## Computed Poisson's ratio and Debye temperature of crystals of four elements

The values of Poisson's ratio and Debye temperature shown here for 11 crystals of four elements come from MACE-MPA-0+D3(BJ) calculations carried out in MACE.

```
crystal      structure  Poisson's ratio  elastic Debye temperature (K)
Hg8Te6SeS         Pmm2            0.358                          128.7
Hf2AsBrO2         P2_1            0.349                          283.7
Zn5CdSe2S4        P3m1            0.337                          279.9
Li4Sn2S5O           Cm            0.319                          284.1
Al4GaIn5P10         Pm            0.311                          358.3
La2ScAlO6          R-3            0.309                          521.6
K5NaSb2O8           P2            0.298                          347.6
SrMnSeO6          P312            0.295                          464.1
KScSn2O6          Amm2            0.282                          493.1
HfSi2SnO8         Immm            0.266                          681.9
SrSn2PbO6         Pmm2            0.249                          440.7
```

The Poisson's ratio ranges from 0.249 for SrSn2PbO6 up to 0.358 for Hg8Te6SeS. Crystals with a higher Poisson's ratio mostly show a lower Debye temperature, with some exceptions. Comparing La2ScAlO6 and SrSn2PbO6 shows an exception. The Poisson's ratio is higher for La2ScAlO6 (0.309) than for SrSn2PbO6 (0.249). The Debye temperature, however, is higher for La2ScAlO6 (521.6 K) than for SrSn2PbO6 (440.7 K). Averaged over the 4 entries that contain tin, the Poisson's ratio comes to 0.279, against 0.322 for the remaining crystals.